Calculated maximum zone-centre phonon frequency without LO shift, elastic constant C11 and bulk modulus for crystals of space group P-3m1

Here are maximum zone-centre phonon frequency without LO shift, elastic constant C11 and bulk modulus for 14 crystals of space group P-3m1. None of these are measured. They were calculated with PET-OMat-S in UPET.

| crystal | max. phonon at Γ, no LO shift (cm⁻¹) | C11 (GPa) | bulk modulus (GPa) |
|---|---|---|---|
| Cs2MnCoI6 | 147.3 | 16 | 9 |
| NiPtTe2 | 186.0 | 142 | 103 |
| BaSrIn4As4 | 191.9 | 75 | 41 |
| MnFeSe2 | 223.0 | 163 | 106 |
| BaCd2P2 | 244.6 | 96 | 50 |
| CoCu2Au3Sn6 | 245.1 | 99 | 79 |
| MnNiP2 | 334.1 | 244 | 148 |
| CoNi7Si4 | 399.6 | 334 | 207 |
| RuMoN2 | 483.2 | 380 | 307 |
| W3Mo5N8 | 617.3 | 607 | 361 |
| YNbBe2Si2 | 643.2 | 291 | 128 |
| Ba3CaMn4O12 | 689.5 | 205 | 111 |
| Nb2SiN3 | 702.6 | 492 | 280 |
| ScTiAl2O6 | 796.0 | 318 | 195 |

The highest maximum zone-centre phonon frequency without LO shift in the table belongs to ScTiAl2O6. The lowest belongs to Cs2MnCoI6. Sort the crystals by elastic constant C11. The maximum zone-centre phonon frequency without LO shift then mostly rises along the list. So a higher elastic constant C11 tends to go with a higher maximum zone-centre phonon frequency without LO shift. CoNi7Si4 and Ba3CaMn4O12 are one exception. The elastic constant C11 of CoNi7Si4 is higher (334 GPa against 205 GPa). But its maximum zone-centre phonon frequency without LO shift is lower (399.6 cm⁻¹ against 689.5 cm⁻¹).